Calculated here with PBE in VASP 6.6.1: effective hole mass, minimum direct gap and effective electron mass of 10 crystals that contain tellurium, one row per crystal. Relaxation of the structures was done separately, with PBEsol, ahead of these runs. Unlike the other columns, the mean atomic mass was not obtained from the calculations. It follows from the formula.

| crystal | structure | mean atomic mass (u) | hole mass (mₑ) | minimum direct gap (eV) | electron mass (mₑ) |
|---|---|---|---|---|---|
| ZnCdHgTe3 | Imm2 | 126.86 | 0.1 | 0.322 | 0.03 |
| Zn2CdHgTe4 | P3m1 | 119.27 | 0.1 | 0.371 | 0.04 |
| MgCd4Te2Se3 | R3m | 96.61 | 0.2 | 0.409 | 0.08 |
| CdHgSn2Te4 | Cm | 132.60 | 0.2 | 0.636 | 0.20 |
| LiIn2CuTe4 | I-4 | 101.32 | 0.2 | 0.715 | 0.09 |
| Zn3HgTe4 | P6_3mc | 113.39 | 0.2 | 0.747 | 0.06 |
| Mg2CdHgTe4 | Cm | 109.00 | 0.2 | 1.046 | 0.11 |
| MgZnCdTe3 | P6_3mc | 97.48 | 0.3 | 1.049 | 0.10 |
| Zn4TeSe2S | Pmm2 | 72.39 | 0.3 | 1.155 | 0.11 |
| Mg3HgTe3S | Pmm2 | 86.05 | 0.3 | 1.161 | 0.16 |

Sorting by minimum direct gap roughly sorts by effective hole mass as well, with a larger minimum direct gap usually meaning a larger effective hole mass.